# Crystals that contain arsenic: calculated mean nearest-neighbour distance and estimated Vickers hardness

For 8 crystals that contain arsenic, the mean nearest-neighbour distance and estimated Vickers hardness were calculated with PET-MAD-S 1.6. The program used was UPET 0.3.1. The table below shows the results.

```
crystal        structure  mean nearest-neighbour distance (Å)  estimated Vickers hardness (GPa)
Ga2InAsN2           Imm2                                2.091                               6.5
GaInAsN               Cm                                2.152                               6.0
Al4As3P             Pmm2                                2.421                               6.3
Al4In2SbAs3P2         Cm                                2.456                               5.1
Ga3In2As5             C2                                2.495                               5.1
Al3In3Sb2AsP3         P1                                2.500                               4.8
Al4Sb3As           P-4m2                                2.609                               4.7
In3SbAsP            Imm2                                2.646                               3.8
```

In3SbAsP has the largest mean nearest-neighbour distance, 2.646 Å. Ga2InAsN2 has the smallest, 2.091 Å. Crystals with a higher estimated Vickers hardness mostly have a smaller mean nearest-neighbour distance. This is a tendency, not a strict rule. Al4As3P and GaInAsN do not follow this tendency. Al4As3P has the higher estimated Vickers hardness (6.3 GPa against 6.0 GPa), but its mean nearest-neighbour distance is larger (2.421 Å against 2.152 Å).